## A table of band gap and mean nearest-neighbour distance for crystals that contain gallium

Using VASP with SCAN, the band gap and mean nearest-neighbour distance were calculated for 12 crystals that contain gallium. The table below shows what came out.

```
crystal       structure  band gap (eV)  mean nearest-neighbour distance (Å)
ZnGa4CdO8         F-43m           2.58                                 2.00
GaInN2             R-3m           0.98                                 2.19
GaInO3              R3m           0.93                                 2.03
GaAs           wurtzite           0.67                                 2.45
Al2Ga2SbAs3        Cmm2           0.64                                 2.49
GaInAs2            Aem2           0.18                                 2.50
ScGa3        Cu3Au type           0.00                                 2.88
GaInAs2            P3m1           0.00                                 2.51
Ga4SbN3           P-43m           0.00                                 2.11
Ga3Pt2            P-3m1           0.00                                 2.50
AlGaCo2         Heusler           0.00                                 2.44
GaInS2           P4/mmm           0.00                                 2.70
```

In this table, a larger band gap mostly comes with a smaller mean nearest-neighbour distance. We should read this as a tendency, since not every pair of crystals follows it. One exception is given by Al2Ga2SbAs3 and Ga4SbN3, with values of band gap of 0.64 eV and 0.00 eV and values of mean nearest-neighbour distance of 2.49 Å and 2.11 Å. Here the crystal with the larger band gap, Al2Ga2SbAs3, has the larger mean nearest-neighbour distance. Among these crystals, the mean nearest-neighbour distance is largest for ScGa3, where it reaches 2.88 Å. It is smallest for ZnGa4CdO8, at 2.00 Å.